The table below gives the density of states near the Fermi level and Fermi velocity of 15 crystals of two elements, calculated with BLYP in Quantum ESPRESSO 7.5. The crystal structures were relaxed beforehand with a different method, PBEsol. One column is not a result of the calculations at all: the mean atomic mass is given by the formula.

| crystal | structure | mean atomic mass (u) | DOS within 0.2 eV of the Fermi level (states/eV per atom) | mean Fermi velocity (×10⁵ m/s) |
|---|---|---|---|---|
| FeCo | CsCl type | 57.39 | 0.7 | 3.51 |
| CuO | P4_2/mmc | 39.77 | 0.5 | 2.98 |
| TiS | NiAs type | 39.96 | 0.6 | 2.56 |
| CrB2 | P6/mmm | 24.54 | 0.9 | 2.54 |
| NiRu | P4/mmm | 79.88 | 1.3 | 3.87 |
| CoRu | CsCl type | 80.00 | 1.8 | 3.12 |
| WMo3 | P2/m | 117.92 | 0.6 | 6.88 |
| FePd | P4/mmm | 81.13 | 0.6 | 4.78 |
| CuS | P4_2/mmc | 47.80 | 0.4 | 6.31 |
| TaW2 | Fmmm | 182.88 | 0.4 | 8.11 |
| NbMo3 | P4/mmm | 95.19 | 0.5 | 6.99 |
| MoN | WC type | 54.98 | 0.5 | 6.21 |
| Fe2Ni | I4/mmm | 56.79 | 0.7 | 3.76 |
| InAg | P-3m1 | 111.34 | 0.3 | 9.99 |
| MnNi | CsCl type | 56.82 | 0.8 | 3.35 |

The highest Fermi velocity in the table belongs to InAg, at 9.99 ×10⁵ m/s, and the lowest to CrB2, at 2.54 ×10⁵ m/s. On the whole, mean atomic mass and Fermi velocity move in the same direction here. Crystals with a higher mean atomic mass mostly show a higher Fermi velocity. CoRu and CuS run against this: CoRu has the higher mean atomic mass (80.00 u against 47.80 u), yet its Fermi velocity is lower (3.12 ×10⁵ m/s against 6.31 ×10⁵ m/s). Look also at FeCo and MoN. The mean atomic mass is higher for FeCo, with 57.39 u against 54.98 u for MoN. The Fermi velocity of FeCo, however, is lower: 3.51 ×10⁵ m/s for FeCo against 6.21 ×10⁵ m/s for MoN. Among the crystals that contain molybdenum, of which there are 3, the Fermi velocity averages 6.69 ×10⁵ m/s. The rest of the table averages 4.57 ×10⁵ m/s.